Here are the calculated density and volume per atom of 16 crystals of three elements. Method: LDA, run in Quantum ESPRESSO 7.5. The column with mean atomic mass needs no calculation. The formula fixes it.

| crystal | structure | density (g/cm³) | mean atomic mass (u) | volume per atom (Å³) |
|---|---|---|---|---|
| Pb2SeS | Pmn2_1 | 8.3 | 131 | 26.20 |
| LaPbS2 | P4/mmm | 6.9 | 103 | 24.68 |
| Ba2ClF3 | Pn-3m | 4.6 | 61 | 22.28 |
| HfSiO4 | C2 | 3.4 | 45 | 22.20 |
| RbCu4S3 | P4/mmm | 5.5 | 54 | 16.54 |
| Al4CuIr | P4/mmm | 6.3 | 61 | 15.86 |
| TiTaGe2 | Pmmm | 10.1 | 94 | 15.42 |
| LaInO3 | P3m1 | 7.3 | 60 | 13.82 |
| SrPd2O6 | P-31m | 5.5 | 44 | 13.23 |
| Sc3GaN4 | P-43m | 4.1 | 33 | 13.14 |
| GaBiO3 | R3c | 9.4 | 65 | 11.58 |
| ZrNb3C4 | R-3m | 7.7 | 52 | 11.21 |
| LiAgO | P6_3/mmc | 6.9 | 44 | 10.49 |
| CrNiO4 | Cmcm | 4.6 | 29 | 10.46 |
| ScTi3N4 | Pm-3m | 5.4 | 31 | 9.47 |
| Al2GaN3 | P-3m1 | 5.4 | 28 | 8.47 |

A higher mean atomic mass tends to go with a larger volume per atom. Compare GaBiO3 and HfSiO4. GaBiO3 has a higher mean atomic mass (65 u, against 45 u for HfSiO4), but a smaller volume per atom (11.58 Å³, against 22.20 Å³). The mean volume per atom is 22.47 Å³ for the 3 crystals that contain sulfur and 13.66 Å³ for the rest.